For 10 films that contain yttrium, we calculated mean nearest-neighbour distance and surface energy with PET-OMat-S in UPET 0.3.1. The results are in the table.

```
crystal,crystal structure,film,mean nearest-neighbour distance (Å),surface energy (J/m²)
YScAlN3(100),C2/m,4.8 Å,2.0285,2.041
YTiGe(100),P4/nmm,8.0 Å,2.7584,1.447
YAlO3(11-20),R-3c,8.0 Å,1.9451,1.210
YSb(110),rock salt,6.5 Å,3.0492,1.059
Y2AlInN4(11-20),P3m1,3.6 Å,2.0050,0.955
Y2ZnPt(110),P4/mmm,12.6 Å,2.9456,0.954
YCd2(11-20),P6/mmm,7.4 Å,3.0363,0.915
NaY2ScS4(010),C2/m,7.7 Å,2.6374,0.897
YScInN3(010),Imm2,7.1 Å,2.2949,0.882
Y2ScInN4(100),I4/mmm,7.2 Å,2.2768,0.855
```

There is no clear trend between mean nearest-neighbour distance and surface energy among these crystals. The mean nearest-neighbour distance is largest for YSb(110), with 3.0492 Å, and smallest for YAlO3(11-20), with 1.9451 Å.